The table gives surface energy and mean nearest-neighbour distance of 12 films that contain platinum. These are calculated values, obtained with EAM in LAMMPS 22 Jul 2025.

\begin{tabular}{lrrrr}
\hline
crystal & crystal structure & film & surface energy (J/m²) & mean nearest-neighbour distance (Å) \\
\hline
AuPt(110) & P4/mmm & 5.9 Å & 0.88 & 2.78 \\
CoPt(110) & P4/mmm & 9.4 Å & 2.56 & 2.58 \\
Fe2Co2NiPt(110) & P4/mmm & 4.1 Å & 2.09 & 2.44 \\
CoCuPt2(110) & Pmmm & 6.5 Å & 2.40 & 2.56 \\
Co2CuPt(110) & Pmmm & 6.3 Å & 2.22 & 2.52 \\
Ni2Pt(110) & I4/mmm & 9.3 Å & 2.37 & 2.49 \\
FePt(110) & P4/mmm & 5.7 Å & 2.67 & 2.57 \\
Ni5Pt(110) & Pmmm & 4.2 Å & 2.08 & 2.50 \\
CoNiPt(100) & P4/nmm & 3.9 Å & 2.64 & 2.49 \\
PdPt(101) & P4/mmm & 6.8 Å & 1.90 & 2.67 \\
Fe3Ni2Pt(100) & Cmmm & 5.5 Å & 2.10 & 2.49 \\
Ni4Pt(100) & C2/m & 10.8 Å & 2.28 & 2.47 \\
\hline
\end{tabular}

The surface energy ranges from 0.88 J/m² for AuPt(110) to 2.67 J/m² for FePt(110). In this table the mean nearest-neighbour distance and the surface energy show no clear relation.